# Crystals that contain antimony compared by volume per atom and formation energy

For 10 crystals that contain antimony the table gives volume per atom and formation energy. The numbers were calculated with PBE+U, run in VASP 6.6.1. The mean atomic mass is not a calculated result. It follows directly from the formula.

```json
[
  {"crystal": "Mn6CrSbO12 (C2/m)", "volume per atom (Å³)": 10.8, "formation energy (eV/atom)": -1.908, "mean atomic mass (u)": 34.8},
  {"crystal": "Mn5SbO8 (R-3m)", "volume per atom (Å³)": 12.6, "formation energy (eV/atom)": -2.024, "mean atomic mass (u)": 37.5},
  {"crystal": "VCo2SbO6 (Cmcm)", "volume per atom (Å³)": 13.8, "formation energy (eV/atom)": -1.803, "mean atomic mass (u)": 38.7},
  {"crystal": "Gd3SbO7 (Cmcm)", "volume per atom (Å³)": 14.1, "formation energy (eV/atom)": -3.348, "mean atomic mass (u)": 64.1},
  {"crystal": "Fe3Sb4O6F6 (I-43m)", "volume per atom (Å³)": 15.7, "formation energy (eV/atom)": -2.132, "mean atomic mass (u)": 45.5},
  {"crystal": "KMnSbO4 (R-3)", "volume per atom (Å³)": 18.4, "formation energy (eV/atom)": -1.944, "mean atomic mass (u)": 40.0},
  {"crystal": "Rb2Co2Sb2O7 (C2/m)", "volume per atom (Å³)": 20.0, "formation energy (eV/atom)": -1.660, "mean atomic mass (u)": 49.6},
  {"crystal": "Cs2Ni2Sb2O7 (P-3m1)", "volume per atom (Å³)": 21.1, "formation energy (eV/atom)": -1.480, "mean atomic mass (u)": 56.8},
  {"crystal": "GdFe4Sb12 (Im-3)", "volume per atom (Å³)": 22.7, "formation energy (eV/atom)": -0.173, "mean atomic mass (u)": 108.3},
  {"crystal": "Nd2Gd3Sb3 (P6_3/mcm)", "volume per atom (Å³)": 29.7, "formation energy (eV/atom)": -0.930, "mean atomic mass (u)": 140.7}
]
```

Nd2Gd3Sb3 has the largest volume per atom in the table, 29.7 Å³, while Mn6CrSbO12 has the smallest, 10.8 Å³. As the mean atomic mass goes up, the volume per atom mostly goes up with it. Compare Gd3SbO7 and KMnSbO4. The mean atomic mass of Gd3SbO7 is higher (64.1 u against 40.0 u), but its volume per atom is smaller (14.1 Å³ against 18.4 Å³). Split the table: the 3 crystals that contain gadolinium average 22.2 Å³ in volume per atom, the remaining ones 16.1 Å³.